## Worked example: bulk modulus, Debye temperature and lattice parameter a of crystals with the rock-salt structure

The table below lists the bulk modulus, Debye temperature and lattice parameter a of 16 crystals with the rock-salt structure, all calculated with PET-MAD-S 1.6 in UPET 0.3.1.

```
crystal	bulk modulus (GPa)	elastic Debye temperature (K)	a (Å)
CaO	108	659.35	4.7984
SnSe	50	229.10	6.0295
GaP	98	428.19	5.1111
YSb	59	263.63	6.2018
SnSb	57	234.34	6.1230
InN	187	502.35	4.6528
AlN	230	1133.33	4.0388
MgO	163	961.21	4.2023
YP	81	429.80	5.6888
LiBr	28	277.34	5.4694
PbS	57	213.93	5.9831
InTe	40	160.15	6.2356
ScC	159	642.32	4.6828
GaN	255	704.24	4.2191
CaSe	51	337.60	5.9436
YS	93	356.75	5.5336
```

The bulk modulus is highest for GaN (255 GPa) and lowest for LiBr (28 GPa). Crystals with a higher bulk modulus tend, on the whole, to have a higher Debye temperature as well. Compare PbS with LiBr. The bulk modulus of PbS is higher (57 GPa against 28 GPa), while its Debye temperature is lower (213.93 K against 277.34 K). Comparing YSb with CaSe gives another exception. Although YSb has the higher bulk modulus, at 59 GPa against 51 GPa, its Debye temperature of 263.63 K is lower than the 337.60 K found for CaSe. Averaged over the 3 crystals that contain nitrogen, the bulk modulus comes to 224 GPa, compared with 80 GPa for the rest.